# Change in volume per atom, distance to the site's neighbours and density of states near the Fermi level of point defects in crystals that contain sulfur

This file holds change in volume per atom, distance to the site's neighbours and density of states near the Fermi level for 9 point defects in crystals that contain sulfur. The values come from GFN1-xTB calculations run in tblite.

| crystal | crystal structure | defect | change in volume (%) | mean distance to neighbours (Å) | DOS within 0.4 eV of the Fermi level (states/eV per atom) |
|---|---|---|---|---|---|
| TiMoS4 | P-6m2 | V-doped, cell of 24 atoms | -2.71 | 2.40 | 0.67 |
| Nb3S4 | P6_3/m | Ti-doped, cell of 28 atoms | -0.52 | 2.59 | 0.95 |
| NbMoS4 | Pmma | Ta-doped, cell of 24 atoms | -0.43 | 2.45 | 0.56 |
| TiNbS4 | Cmmm | P-doped, cell of 24 atoms | -0.32 | 2.42 | 0.87 |
| NbWMo2S8 | P-6m2 | Sc-doped, cell of 48 atoms | 0.17 | 2.45 | 0.42 |
| TaW2MoS8 | P-6m2 | Te-doped, cell of 36 atoms | 0.58 | 2.74 | 0.25 |
| NbW3S8 | Pmm2 | Te-doped, cell of 24 atoms | 1.18 | 2.74 | 0.29 |
| ReMo3S8 | Pmm2 | 6.25% Cl | 1.67 | 2.85 | 0.27 |
| ReW3S8 | Pmm2 | 6.25% Cl | 1.81 | 2.71 | 0.18 |

The largest change in volume per atom belongs to ReW3S8 with 6.25% Cl (1.81 %). The smallest change in volume per atom belongs to V-doped TiMoS4 (-2.71 %). Crystals with a higher density of states near the Fermi level mostly have a smaller change in volume per atom. There are exceptions. Ti-doped Nb3S4 is an exception. Its density of states near the Fermi level is higher than that of V-doped TiMoS4 (0.95 states/eV per atom against 0.67 states/eV per atom). Yet its change in volume per atom is larger: -0.52 % against -2.71 %. Mean change in volume per atom: 0.93 % for the 4 crystals that contain tungsten, -0.46 % for the others.